This entry gives the calculated band gaps for 13 crystals that contain lithium, obtained with rSCAN in GPAW. The geometries rest on a prior relaxation with PBE, a different method from the one used for the values. The mean atomic mass does not come from the calculations. It follows from the formula.

| crystal | structure | mean atomic mass (u) | band gap (eV) |
|---|---|---|---|
| Li2S | antifluorite | 15.3 | 3.852 |
| LiAg2Ge | Heusler | 73.8 | 0.000 |
| LiGaAs2O7 | C2 | 30.8 | 3.139 |
| LiBeP | P4/nmm | 15.6 | 1.520 |
| Li5TiP3 | C2/c | 19.5 | 0.836 |
| Li4I3Cl | Pm-3m | 55.5 | 4.878 |
| NaLi2F3 | I4/mmm | 15.6 | 8.151 |
| Li3PSe2S2 | Fmm2 | 34.2 | 2.100 |
| LiZnAs | half-Heusler | 49.1 | 1.010 |
| LiMn2Te4 | spinel | 89.6 | 0.000 |
| Li2CO3 | C2/m | 12.3 | 5.119 |
| LiCl | rock salt | 21.2 | 7.108 |
| LiCdAs | half-Heusler | 64.8 | 0.294 |

As a rule, the mean atomic mass is lower where the band gap is larger, with some exceptions. Compared with Li5TiP3, Li4I3Cl has a larger band gap (4.878 eV against 0.836 eV) and still a mean atomic mass that is higher (55.5 u against 19.5 u).